Computed volume per atom and formation energy of crystals of space group Pm-3m

We calculated the volume per atom and formation energy of 8 crystals of space group Pm-3m with PET-OMat-S. The calculations were run in UPET, and the results are collected in the table below.

| crystal | volume per atom (Å³) | formation energy (eV/atom) |
|---|---|---|
| LaY3N4 | 15.794 | −1.6189 |
| Al8Pt7Ru | 14.544 | −0.9247 |
| CdPb3Se4 | 28.651 | −0.5113 |
| AlFe3C | 10.420 | −0.2002 |
| Fe3NiN | 10.708 | −0.0734 |
| Cr4C3N | 8.538 | −0.0073 |
| Al3InSb4 | 25.214 | 0.0991 |
| GaCd3C | 20.425 | 0.7150 |

Knowing the volume per atom of a crystal here tells one little about its formation energy.